## The defect formation energy and gap between filled and empty levels of point defects in crystals that contain tellurium

My calculations with PBEsol in VASP 6.6.1 gave the defect formation energy and gap between filled and empty levels of the 8 point defects in crystals that contain tellurium shown in the table.

```
crystal      crystal structure                                                                                      defect  defect formation energy (eV)  gap between filled and empty levels (eV)
CaMg5Te6                    Cm                                           Mg-on-Te antisite (site 6 of 6), cell of 24 atoms                         4.203                                     0.000
Ga4TeSeS2                    –                            Ga vacancy (next to 1 Ga, 2 S and 1 Se), sheet, cell of 31 atoms                         2.622                                     0.000
Ge2SnTe2Se                P3m1                                                                Se vacancy, cell of 23 atoms                         2.221                                     0.000
Zn3Hg3TeSe5               P3m1                                                           Hg interstitial, cell of 37 atoms                         0.951                                     0.082
Zn2CdHg3Te6                 Cm                                                           Hg interstitial, cell of 25 atoms                         0.919                                     0.000
Ge2BiSbTe5                  Cm                                                         Sb-on-Bi antisite, cell of 36 atoms                         0.154                                     0.034
ZnCdHg2Te4                 I-4                                                         Cd-on-Zn antisite, cell of 32 atoms                         0.101                                     0.016
Ge4Te2SeS                   Pm  Se-on-Te antisite (site 1 of 2), −1.5% biaxial strain in the (010) plane, cell of 32 atoms                        −0.448                                     0.163
```

As far as I can see, the defect formation energy tends to be lower where the gap between filled and empty levels is larger, with some exceptions. An example that breaks the pattern is the Hg interstitial in Zn3Hg3TeSe5 compared with the Cd-on-Zn antisite in ZnCdHg2Te4. Its gap between filled and empty levels (0.082 eV) is larger than that of the Cd-on-Zn antisite in ZnCdHg2Te4 (0.016 eV), and still its defect formation energy (0.951 eV) is higher than the 0.101 eV of the Cd-on-Zn antisite in ZnCdHg2Te4.